Calculated lattice parameter a, density and lattice parameter b are given for 6 crystals of space group Imma that contain zinc. The calculations were done with PBE in GPAW. Unlike the other columns, the mean atomic mass is taken from the formula. No calculation is needed for it.

\begin{tabular}{lrrrr}
\hline
crystal & a (Å) & density (g/cm³) & mean atomic mass (u) & b (Å) \\
\hline
BaZn2 & 4.56 & 5.2 & 89.4 & 7.76 \\
ZnCuAu & 4.82 & 11.1 & 108.6 & 5.72 \\
ZrVZn & 4.89 & 6.8 & 69.2 & 5.40 \\
MgZnSiO4 & 5.77 & 4.4 & 26.0 & 5.85 \\
Mn2ZnO4 & 5.86 & 5.2 & 34.2 & 5.97 \\
MgZnGeO4 & 5.92 & 5.1 & 32.3 & 5.98 \\
\hline
\end{tabular}

At the top of the range in lattice parameter a stands MgZnGeO4, with 5.92 Å. At the bottom stands BaZn2, with 4.56 Å. The lattice parameter a and the mean atomic mass tend to move in opposite directions. A larger lattice parameter a is mostly found with a lower mean atomic mass. ZnCuAu is an exception. Its lattice parameter a is larger than that of BaZn2 (4.82 Å against 4.56 Å). Yet its mean atomic mass, 108.6 u, is higher than that of BaZn2, 89.4 u. Averaged over the 3 crystals that contain oxygen, the lattice parameter a is 5.85 Å. Averaged over the others, it is 4.76 Å.